Calculated values of electron affinity, ionisation energy and band gap are given for 12 sheets that contain tellurium. The calculations used PBE0@PBE in GPAW. Structures come from an earlier relaxation with PBE+D3(BJ).

| crystal | form | electron affinity (eV) | ionisation energy (eV) | band gap (eV) |
|---|---|---|---|---|
| Bi2Te2Se | 3 layers | 4.37 | 5.38 | 1.01 |
| Bi2Te2S | 2 layers | 4.19 | 5.53 | 1.34 |
| SbAsTe2S | 2 layers | 3.76 | 5.13 | 1.37 |
| As2Te3 | 3 layers | 3.89 | 5.29 | 1.40 |
| BiSbTeSe2 | turned 180°, Se over Sb | 4.22 | 5.73 | 1.51 |
| Bi2TeSe2 | turned 180°, Se over Bi | 4.29 | 6.06 | 1.77 |
| CdPbTe2 | 3 layers | 4.15 | 5.94 | 1.78 |
| GaTe | turned 180°, Te over a hollow | 3.40 | 5.40 | 2.00 |
| InTe | 2 layers | 3.56 | 5.61 | 2.05 |
| TeI | 2 layers | 4.18 | 6.24 | 2.06 |
| Ga4TeSe2S | 2 layers | 3.26 | 6.00 | 2.75 |
| In8Te2Se5S | single layer | 3.73 | 6.66 | 2.93 |

As a tendency, a larger band gap goes with a higher ionisation energy. For GaTe and BiSbTeSe2 the order is different: GaTe has the larger band gap (2.00 eV versus 1.51 eV), while its ionisation energy (5.40 eV) is lower than that of BiSbTeSe2 (5.73 eV). Similarly, InTe has a larger band gap than Bi2TeSe2, at 2.05 eV compared with 1.77 eV, while its ionisation energy is lower, at 5.61 eV compared with 6.06 eV. The band gap of In8Te2Se5S is the largest in the table, at 2.93 eV, and that of Bi2Te2Se the smallest, at 1.01 eV.